Computed formation energy, band gap and lattice parameter a of selected crystals of space group P4mm

I calculated the formation energy, band gap and lattice parameter a for 7 crystals of space group P4mm with PBE+D3(BJ), using the unnamed plane-wave code, and list the results below.

| crystal | formation energy (eV/atom) | band gap (eV) | a (Å) |
|---|---|---|---|
| LiBiO2 | −1.489 | 1.53 | 3.9385 |
| Zn3Sn5O8 | −1.203 | 0.00 | 3.8937 |
| MgTiO3 | −2.764 | 2.92 | 3.6983 |
| Zn3Cu5O8 | −0.593 | 0.00 | 3.8739 |
| KBiO2 | −1.239 | 0.82 | 4.2602 |
| NaBiO2 | −1.279 | 1.01 | 4.1212 |
| ZnCu2SnO4 | −0.728 | 0.00 | 3.8651 |

At the top end of formation energy is Zn3Cu5O8 with −0.593 eV/atom. At the bottom end is MgTiO3 with −2.764 eV/atom. Crystals with a larger band gap mostly have a lower formation energy. Mean formation energy: −0.841 eV/atom for the 3 crystals that contain zinc, −1.693 eV/atom for the rest.